Distance to the site's neighbours and change in volume per atom calculated for point defects in crystals that contain silicon

Calculations with SevenNet-l3i5+D3(BJ) in SevenNet 0.13.0 provided the distance to the site's neighbours and change in volume per atom of the 12 point defects in crystals that contain silicon listed here.

| crystal | crystal structure | defect | mean distance to neighbours (Å) | change in volume (%) |
|---|---|---|---|---|
| SiSe2 | Ibam | 25% Cl | 2.64 | 8.0 |
| Co4Si3Ge | R3 | Al-doped, cell of 32 atoms | 2.60 | 2.0 |
| CoSi | P2_13 | 6.25% Al | 2.56 | 1.9 |
| SiGe9 | I-4m2 | In-doped, cell of 50 atoms | 2.62 | 1.3 |
| SiGe3 | C2/m | Sn-doped, cell of 48 atoms | 2.59 | 1.2 |
| SiSn3O8 | Cmmm | N-doped, cell of 24 atoms | 1.99 | 1.0 |
| SrSi2 | P4_132 | 6.25% Ge | 2.47 | 0.8 |
| Si3GeSn4 | Pmm2 | 8.33% As | 2.58 | 0.7 |
| HfSiO4 | I4_1/amd | Zr-doped, cell of 36 atoms | 2.21 | 0.5 |
| SnSiO4 | Cmmm | N-doped, cell of 24 atoms | 1.99 | 0.2 |
| Si5GeN8 | Pm | O-doped, cell of 42 atoms | 1.82 | 0.0 |
| In2SiGeO7 | Cm | 16.7% Mg | 2.12 | −1.3 |

Crystals with a larger change in volume per atom mostly have a larger distance to the site's neighbours as well. N-doped SiSn3O8 and Zr-doped HfSiO4 run against this tendency. The change in volume per atom is 1.0 % for N-doped SiSn3O8 and 0.5 % for Zr-doped HfSiO4, but the distance to the site's neighbours of N-doped SiSn3O8, 1.99 Å, is smaller than that of Zr-doped HfSiO4, 2.21 Å. SiSe2 with 25% Cl shows the largest change in volume per atom in the table, 8.0 %, while In2SiGeO7 with 16.7% Mg shows the smallest, −1.3 %.